Density of states near the Fermi level and maximum atomic spin moment computed for crystals of space group P4/mmm that contain platinum

The data set contains 9 crystals of space group P4/mmm that contain platinum. For each, the density of states near the Fermi level and maximum atomic spin moment were calculated with PBE, using SIESTA. All calculations start from structures previously relaxed with PBEsol.

| crystal | DOS within 0.2 eV of the Fermi level (states/eV per atom) | max. spin moment of an atom (μB) |
|---|---|---|
| Fe5Ni2Pt3 | 0.67 | 2.898 |
| MnNi6Pt | 1.43 | 3.256 |
| CoNi6Pt | 1.40 | 1.815 |
| FeNiPt2 | 0.77 | 3.118 |
| Fe5Ni4Pt | 0.63 | 2.669 |
| Fe5Co2Ni2Pt | 1.09 | 2.880 |
| Co2Ni5Pt | 1.43 | 1.746 |
| Fe2Ni5Pt | 0.74 | 3.026 |
| Fe6CoPt | 0.56 | 2.761 |

Values of the maximum atomic spin moment lie between 1.746 μB, for Co2Ni5Pt, and 3.256 μB, for MnNi6Pt. No systematic connection between the maximum atomic spin moment and the density of states near the Fermi level is apparent in these data.